Nitrogen interstitials in crystals that contain nitrogen: maximum atomic spin moment, maximum gap near the Fermi level and defect formation energy

For 7 nitrogen interstitials in crystals that contain nitrogen, the maximum atomic spin moment, maximum gap near the Fermi level and defect formation energy were calculated with PBE in the unnamed code and collected in the table below.

| crystal | crystal structure | defect | max. spin moment of an atom (μB) | max. gap near the Fermi level (eV) | defect formation energy (eV) |
|---|---|---|---|---|---|
| AlGaIn4N6 | Cm | N interstitial, cell of 37 atoms | 0.2 | 0.4 | 2.978 |
| Ti2N2O | Cmc2_1 | N interstitial, cell of 31 atoms | 0.1 | 0.6 | 2.462 |
| AlN | P6_3/mmc | N interstitial, cell of 49 atoms | 0.2 | 2.4 | 7.380 |
| ZrHf2N4 | Pm | N interstitial, cell of 29 atoms | 0.2 | 0.9 | 1.804 |
| BN | zinc blende | N interstitial, cell of 33 atoms | 0.2 | 1.9 | 11.353 |
| AlGaIn2N4 | I-4 | N interstitial, cell of 33 atoms | 0.2 | 0.9 | 4.168 |
| Si5GeN8 | I-4 | N interstitial, cell of 29 atoms | 0.2 | 1.2 | 4.455 |

No crystal in the table exceeded the N interstitial in BN in defect formation energy, which came to 11.353 eV, and none fell below the N interstitial in ZrHf2N4, at 1.804 eV. The crystals with the higher defect formation energy generally also had the larger maximum gap near the Fermi level. The tendency did not hold for the N interstitial in AlGaIn4N6 and the N interstitial in ZrHf2N4. With a higher defect formation energy (2.978 eV against 1.804 eV), the N interstitial in AlGaIn4N6 nevertheless had the smaller maximum gap near the Fermi level of the two (0.4 eV against 0.9 eV). Defect energies were calculated for neutral defects, with atoms exchanged with the pure elements.